Table of volume per atom and net spin moment per atom outside the frozen 4f shells for crystals of space group P6_3mc

Below are 8 crystals of space group P6_3mc with their volume per atom and net spin moment per atom outside the frozen 4f shells. Every value comes from a PBE+U calculation in VASP.

\begin{tabular}{lrr}
\hline
crystal & volume per atom (Å³) & net moment per atom, without frozen 4f (μB) \\
\hline
GdTmNiP2 & 19.1 & 1.426 \\
Eu3Ho5Ga3Fe & 26.9 & 1.852 \\
Li4Eu3TmSn4 & 26.3 & 0.590 \\
GdErNiSb2 & 24.3 & 1.405 \\
Eu3Dy5Ga3Co & 26.9 & 1.852 \\
Pr4Eu3Ir3 & 30.6 & 2.172 \\
EuTmNiAs2 & 22.1 & 1.397 \\
Eu3Ho5MnGa3 & 27.5 & 1.674 \\
\hline
\end{tabular}

As a rule, though not without exceptions, a larger volume per atom goes with a larger net spin moment per atom outside the frozen 4f shells in this table. Li4Eu3TmSn4 and GdTmNiP2 go against the tendency. With 26.3 Å³ against 19.1 Å³, the volume per atom of Li4Eu3TmSn4 is larger, while its net spin moment per atom outside the frozen 4f shells, 0.590 μB, is smaller than that of GdTmNiP2, 1.426 μB. The 3 crystals that contain nickel have a mean volume per atom of 21.8 Å³, the others one of 27.6 Å³.